## Computed values for films that contain lanthanum: surface energy and mean nearest-neighbour distance

The table below lists the surface energy and mean nearest-neighbour distance of 11 films that contain lanthanum, all calculated with PET-MAD-S 1.6 in UPET.

| crystal | crystal structure | film | surface energy (J/m²) | mean nearest-neighbour distance (Å) |
|---|---|---|---|---|
| CsLaCdN2(100) | Cmc2_1 | 3.7 Å | 0.50 | 2.248 |
| LaS(001) | rock salt | 8.7 Å | 0.60 | 2.874 |
| LaC2(110) | I4/mmm | 11.0 Å | 0.61 | 1.739 |
| LaAlTe3(100) | I-4m2 | 6.6 Å | 0.62 | 2.739 |
| LaMgAg2(110) | Heusler | 7.6 Å | 0.84 | 3.008 |
| LaCu2Sn2(100) | P4/nmm | 9.0 Å | 0.99 | 2.704 |
| LaAl4(100) | I4/mmm | 8.7 Å | 1.03 | 2.755 |
| LaYSi(100) | I4/mmm | 6.7 Å | 1.06 | 3.042 |
| LaAl3(0001) | P6_3/mmc | 9.2 Å | 1.13 | 2.851 |
| La2CdPd4Pb(10-10) | P-3m1 | 12.1 Å | 1.29 | 2.807 |
| LaCoO3(11-20) | R-3c | 8.1 Å | 1.49 | 1.973 |

For the crystals listed, the mean nearest-neighbour distance and the surface energy appear to vary independently of each other. The highest surface energy in the table belongs to LaCoO3(11-20) (1.49 J/m²), while CsLaCdN2(100) has the lowest (0.50 J/m²).